**Crystals of space group P3m1 and their Young's modulus, density, longitudinal speed of sound and elastic constant C11**

For this table we took 9 crystals of space group P3m1 and ran PET-OMat-S calculations in UPET 0.3.1 to get their Young's modulus, density, longitudinal speed of sound and elastic constant C11.

```
crystal    Young's modulus (GPa)  density (g/cm³)  longitudinal speed of sound (km/s)  C11 (GPa)
In2Cu2Bi                    29.7              8.6                                2.90         73
ZrNb2MoN4                  383.5              8.0                                7.77        422
TaVC2                      161.4              8.4                                5.72        293
VMnSbAs                     94.8              6.9                                4.11         86
NbSi3C4                    264.7              4.1                                9.05        388
AlCoIr2                    322.8             14.4                                5.23        417
TiCuAg2                     66.4              8.4                                3.96        131
HfMoN2                     374.4             11.3                                6.43        405
NiAuSnSb                    87.6             10.1                                3.66        130
```

- For Young's modulus, the range ran from 29.7 GPa for In2Cu2Bi up to 383.5 GPa for ZrNb2MoN4.
- There was a rough trend: a higher Young's modulus tended to come with a higher elastic constant C11.
- Take VMnSbAs and TiCuAg2. VMnSbAs had a higher Young's modulus (94.8 GPa vs. 66.4 GPa) but a lower elastic constant C11 (86 GPa vs. 131 GPa), which went against the trend.